### Longitudinal speed of sound and mean nearest-neighbour distance for crystals of three elements

The table lists the longitudinal speed of sound and mean nearest-neighbour distance of 11 crystals of three elements, calculated with MACE-MPA-0 in MACE 0.3.16.

```
crystal                longitudinal speed of sound (km/s)  mean nearest-neighbour distance (Å)
TiVO4 (P2_1/m)                                      7.243                                1.822
Al4SbP3 (Amm2)                                      6.736                                2.411
Zr2Hf3N5 (I4/mmm)                                   6.299                                2.244
NdFe3B4 (Pm)                                        6.086                                2.002
ZnCuO2 (P3m1)                                       5.326                                1.975
Hf3V2Al3 (P6_3/mcm)                                 4.623                                2.706
ScAlAu (half-Heusler)                               3.709                                2.745
La2InCu (P4/mmm)                                    3.187                                3.238
La8Sn5Pb (I-4)                                      3.178                                3.270
CoAuSn8 (C222)                                      3.101                                2.720
Cs4TeS (R-3m)                                       2.495                                3.625
```

Where the mean nearest-neighbour distance is larger, the longitudinal speed of sound is usually lower. Compare Al4SbP3 and ZnCuO2: mean nearest-neighbour distance 2.411 Å against 1.975 Å, longitudinal speed of sound 6.736 km/s against 5.326 km/s. Despite the larger mean nearest-neighbour distance, Al4SbP3 has the higher longitudinal speed of sound. Likewise, La2InCu has a larger mean nearest-neighbour distance than CoAuSn8 (3.238 Å, 2.720 Å), and still its longitudinal speed of sound of 3.187 km/s is higher than the 3.101 km/s found for CoAuSn8. Of all entries, Cs4TeS shows the largest mean nearest-neighbour distance (3.625 Å) and TiVO4 the smallest mean nearest-neighbour distance (1.822 Å).